Crystals of three elements and their calculated Young's modulus, density and transverse speed of sound

This table covers 8 crystals of three elements. For each crystal it gives the Young's modulus, density and transverse speed of sound. The values come from calculations with PET-OMat-S, run in UPET.

```
crystal   structure  Young's modulus (GPa)  density (g/cm³)  transverse speed of sound (km/s)
NbMnBi2       P-3m1                     63            9.820                              1.57
In4Sb3As      P-43m                     48            5.372                              1.86
Ni3PdSi4     P2_1/m                    153            6.373                              2.99
Y2NiSi3       P-6m2                    115            4.799                              3.04
CsAlO2        Fd-3m                    117            4.613                              3.16
Al2SbP         Pmm2                     88            3.419                              3.19
CoRuSi2        P2_1                    246            7.397                              3.57
W2PN3            Cm                    388           10.879                              3.74
```

The transverse speed of sound ranges from 1.57 km/s for NbMnBi2 to 3.74 km/s for W2PN3. Where the transverse speed of sound is higher, the Young's modulus is usually higher too. Al2SbP and Ni3PdSi4 go against this tendency. The transverse speed of sound of Al2SbP is higher, at 3.19 km/s against 2.99 km/s. Yet its Young's modulus is lower, at 88 GPa against 153 GPa.